### Density of states near the Fermi level and work function across sheets that contain sulfur

The table we put together listed the density of states near the Fermi level and work function of 6 sheets that contain sulfur, all calculated with rSCAN in GPAW. Before any of this, the crystal structures had been relaxed with PBE+D3(BJ).

```
crystal                          form  DOS within 0.2 eV of the Fermi level (states/eV per atom)  work function (eV)
TaS2           turned 180°, S over Ta                                                       0.73               6.126
NbMoS4                       2 layers                                                       0.46               6.259
NbWS4                        2 layers                                                       0.45               6.154
Nb2CS2                       3 layers                                                       0.27               5.859
VS2      turned 180°, S over a hollow                                                       0.15               6.022
Ta2PdS6                      2 layers                                                       0.11               5.645
```

For density of states near the Fermi level, the range ran from 0.11 states/eV per atom for Ta2PdS6 up to 0.73 states/eV per atom for TaS2. There was a rough trend: a larger work function tended to come with a higher density of states near the Fermi level. An exception we marked was NbMoS4. Its work function of 6.259 eV was larger than the 6.126 eV of TaS2, but its density of states near the Fermi level of 0.46 states/eV per atom came out lower than the 0.73 states/eV per atom of TaS2.